Volume per atom, density, density of states near the Fermi level and Fermi velocity of crystals of space group R-3m

Here 7 crystals of space group R-3m appear with their volume per atom, density, density of states near the Fermi level and Fermi velocity, each computed with PBEsol using GPAW 26.7.0.

```
crystal  volume per atom (Å³)  density (g/cm³)  DOS within 0.2 eV of the Fermi level (states/eV per atom)  mean Fermi velocity (×10⁵ m/s)
Ag2Sn                   19.42            9.531                                                       0.29                            11.2
PdSn                    18.54           10.080                                                       0.55                             6.7
NaTaP2                  18.64            5.921                                                       0.35                             4.8
ZnAu                    15.72           13.859                                                       0.31                            10.9
AlMo3                   15.10            8.654                                                       0.83                             4.2
AlRu                    13.83            7.689                                                       0.76                             4.2
AlGa                    16.97            4.731                                                       0.39                            14.2
```

Ag2Sn shows the lowest density of states near the Fermi level, 0.29 states/eV per atom, and AlMo3 the highest, 0.83 states/eV per atom. The density of states near the Fermi level and the volume per atom largely move in opposite directions. PdSn and ZnAu go against this tendency: PdSn has the higher density of states near the Fermi level (0.55 states/eV per atom against 0.31 states/eV per atom), yet its volume per atom is larger (18.54 Å³ against 15.72 Å³). Of the crystals, 3 contain aluminium. Their mean density of states near the Fermi level is 0.66 states/eV per atom, compared with 0.38 states/eV per atom for the rest.